## Films with (110) faces, calculated electron affinity, ionisation energy and minimum direct gap

The electron affinity, ionisation energy and minimum direct gap below were calculated for 9 films with (110) faces with PBE0@PBE, using GPAW 26.7.0. The structures used here were relaxed with PBE in advance.

| crystal | crystal structure | film | electron affinity (eV) | ionisation energy (eV) | minimum direct gap (eV) |
|---|---|---|---|---|---|
| NaCl(110) | rock salt | 6.0 Å | 1.47 | 7.524 | 6.1 |
| Al2O3(110) | C2/m | 8.6 Å | 2.53 | 8.217 | 5.7 |
| SiGeO4(110) | C222_1 | 15.2 Å | 3.45 | 10.043 | 6.7 |
| BN(110) | zinc blende | 7.7 Å | 3.29 | 7.887 | 5.3 |
| Rb2BrCl(110) | P4/mmm | 5.8 Å | 0.98 | 6.764 | 5.8 |
| TlI(110) | rock salt | 15.1 Å | 2.46 | 6.255 | 3.8 |
| InP(110) | zinc blende | 6.3 Å | 4.02 | 5.955 | 2.4 |
| SiO2(110) | I-42d | 8.9 Å | 3.70 | 9.973 | 6.3 |
| MgO(110) | rock salt | 7.5 Å | 2.18 | 6.359 | 4.2 |

As minimum direct gap rises, ionisation energy mostly rises too. Compare NaCl(110) with Al2O3(110). With 6.1 eV, NaCl(110) has the larger minimum direct gap (against 5.7 eV), yet its ionisation energy of 7.524 eV is lower than the 8.217 eV of Al2O3(110). For the 4 crystals that contain oxygen, the mean ionisation energy comes to 8.648 eV. The remaining crystals give 6.877 eV. Of all entries, SiGeO4(110) has the highest ionisation energy (10.043 eV) and InP(110) the lowest (5.955 eV).